# Table of mean nearest-neighbour distance and formation energy for crystals that contain tin

Calculated values of mean nearest-neighbour distance and formation energy for 11 crystals that contain tin follow. Method: PET-MAD-S 1.6, program: UPET. Mean atomic mass comes from the formula, not from the calculations.

\begin{tabular}{lrrrr}
\hline
crystal & structure & mean nearest-neighbour distance (Å) & mean atomic mass (u) & formation energy (eV/atom) \\
\hline
SnPb3Te2Se2 & Pmmm & 3.1580 & 144.18 & -0.50 \\
SrSnSe2 & Fd-3m & 3.0706 & 91.07 & -1.36 \\
Cs2Sn2IBrCl4 & P4/mmm & 3.0624 & 85.18 & -1.54 \\
SnPbTeSe & Pm & 2.9623 & 133.12 & -0.47 \\
GeSnSe2 & P4/mmm & 2.9219 & 87.32 & -0.25 \\
InAuPd2Sn & P3m1 & 2.7014 & 128.67 & -0.41 \\
CdSnAs2 & I-42d & 2.6365 & 95.24 & -0.20 \\
Ge2Sn & C2/m & 2.5276 & 87.99 & 0.04 \\
CdCu2SnSe4 & I-4 & 2.4673 & 84.26 & -0.45 \\
Si3Sn & R3m & 2.4177 & 50.74 & 0.14 \\
Si5GeSn2C4 & Pm & 1.9751 & 41.54 & 0.67 \\
\hline
\end{tabular}

As a rule, the entries with higher formation energies show smaller mean nearest-neighbour distances. SnPb3Te2Se2 and Cs2Sn2IBrCl4 go against this: SnPb3Te2Se2 has the higher formation energy (-0.50 eV/atom against -1.54 eV/atom), yet its mean nearest-neighbour distance is larger, 3.1580 Å against 3.0624 Å. The formation energy is highest for Si5GeSn2C4 at 0.67 eV/atom and lowest for Cs2Sn2IBrCl4 at -1.54 eV/atom. Averaged over the 3 crystals that contain germanium, the formation energy is 0.15 eV/atom. The remaining entries average -0.60 eV/atom.